**Table of lattice parameter c and formation energy for crystals of space group I-4m2 that contain selenium**

With r2SCAN+SOC in the unnamed plane-wave code, we calculate the lattice parameter c and formation energy of 6 crystals of space group I-4m2 that contain selenium and list them below. Unlike the other columns, the mean atomic mass is not a calculated result but follows from the formula.

| crystal | mean atomic mass (u) | c (Å) | formation energy (eV/atom) |
|---|---|---|---|
| In2CuAsSe2 | 87.7 | 17.52 | -0.494 |
| In2CuSbSe2 | 95.5 | 17.71 | -0.400 |
| LiIn2BiSe2 | 100.6 | 18.24 | -0.657 |
| In2CuBiSe2 | 110.0 | 17.99 | -0.318 |
| In2AgBiSe2 | 117.4 | 18.84 | -0.321 |
| In2AuBiSe2 | 132.3 | 18.45 | -0.217 |

Crystals with a higher mean atomic mass mostly have a larger lattice parameter c as well. In2CuBiSe2 and LiIn2BiSe2 break the tendency. The mean atomic mass is higher for In2CuBiSe2 (110.0 u, against 100.6 u), while the lattice parameter c is smaller for In2CuBiSe2 (17.99 Å, against 18.24 Å).